Calculated maximum shift of a host atom and outward shift of the neighbours for carbon vacancies

Calculated maximum shift of a host atom and outward shift of the neighbours of 6 carbon vacancies. Method GFN1-xTB, program tblite 0.8.0.

| crystal | crystal structure | defect | max. shift of a host atom (Å) | mean outward shift of neighbours (Å) |
|---|---|---|---|---|
| SiGe4C | P3m1 | C vacancy, cell of 23 atoms | 0.8 | -0.849 |
| HfTi3C2N2 | Pmm2 | C vacancy (next to 6 Ti), cell of 31 atoms | 0.1 | -0.025 |
| Ti2CN | Pmmn | C vacancy, cell of 31 atoms | 0.0 | -0.018 |
| Ge5C | C2/m | C vacancy, cell of 23 atoms | 0.4 | 0.004 |
| C | diamond | C vacancy, cell of 53 atoms | 0.1 | 0.075 |
| Ge4SnC3 | P3m1 | C vacancy (site 3 of 3), cell of 31 atoms | 0.4 | 0.381 |

The largest maximum shift of a host atom belongs to the C vacancy in SiGe4C at 0.8 Å, the smallest maximum shift of a host atom to the C vacancy in Ti2CN at 0.0 Å. Outward shift of the neighbours and maximum shift of a host atom show no clear relation in this table. Mean maximum shift of a host atom: 0.5 Å for the 3 crystals that contain germanium, 0.1 Å for the rest.